This memo covers 6 crystals of three elements. Their density of states at the Fermi level and Fermi velocity come from PBE calculations run in Quantum ESPRESSO and are given in the table that follows.

| crystal | structure | DOS at the Fermi level (states/eV per atom) | mean Fermi velocity (×10⁵ m/s) |
|---|---|---|---|
| WSiC2 | P-4m2 | 0.7 | 3.922 |
| CaCoO2 | P4/mmm | 0.7 | 2.961 |
| Ni2AgSn | Heusler | 0.6 | 6.091 |
| LaAuO2 | P-6m2 | 0.3 | 3.081 |
| MgInAg2 | Heusler | 0.2 | 13.744 |
| CaCuO2 | P4/mmm | 0.2 | 6.585 |

Sorting by Fermi velocity and by density of states at the Fermi level gives broadly opposite orders, since crystals with a higher Fermi velocity tend to have a lower density of states at the Fermi level. When WSiC2 and LaAuO2 are compared, the tendency is reversed: WSiC2 has the higher Fermi velocity, 3.922 ×10⁵ m/s against 3.081 ×10⁵ m/s, yet its density of states at the Fermi level is higher, 0.7 states/eV per atom against 0.3 states/eV per atom. The mean Fermi velocity is 4.209 ×10⁵ m/s among the 3 crystals that contain oxygen and 7.919 ×10⁵ m/s among those that do not.